Volume per atom and density across a set of crystals that contain sulfur

For 10 crystals that contain sulfur, the volume per atom and density were calculated with CAM-B3LYP using VASP 6.6.1, and the results are collected in the following table. Of the quantities in the table, the mean atomic mass is the one that follows from the formula rather than from a calculation.

| crystal | structure | mean atomic mass (u) | volume per atom (Å³) | density (g/cm³) |
|---|---|---|---|---|
| LiInS2 | R-3m | 46.47 | 18.723 | 4.122 |
| Al2GaAg3S6 | P31m | 53.30 | 18.865 | 4.692 |
| ZnAlCdAgS4 | I-4 | 55.11 | 22.105 | 4.140 |
| TiZnCu2Se2S2 | Fmm2 | 57.80 | 20.985 | 4.574 |
| AlCd2AgS4 | I-42m | 60.99 | 23.597 | 4.292 |
| ZnCu2SnSe2S2 | Fmm2 | 66.66 | 21.983 | 5.035 |
| HgS | zinc blende | 116.33 | 26.246 | 7.360 |
| HgPbS2 | P-4m2 | 117.98 | 31.052 | 6.309 |
| HgPb3S4 | P-43m | 118.80 | 33.796 | 5.837 |
| PbS | zinc blende | 119.63 | 36.677 | 5.416 |

Sorting the crystals by density reveals a general tendency for the mean atomic mass to be higher where the density is higher. A counterexample is provided by HgS, whose density of 7.360 g/cm³ is higher than the 5.416 g/cm³ of PbS, while its mean atomic mass of 116.33 u is lower than that of PbS, which is 119.63 u.

PbS is less dense than HgS even though its atoms are heavier. The reason is that they take up more room, with a volume per atom of 36.677 Å³ against 26.246 Å³. Since density is the mean atomic mass divided by the volume per atom, the extra room more than offsets the extra mass. Among all entries, the highest density is found for HgS and the lowest density for LiInS2, with values of 7.360 g/cm³ and 4.122 g/cm³ respectively.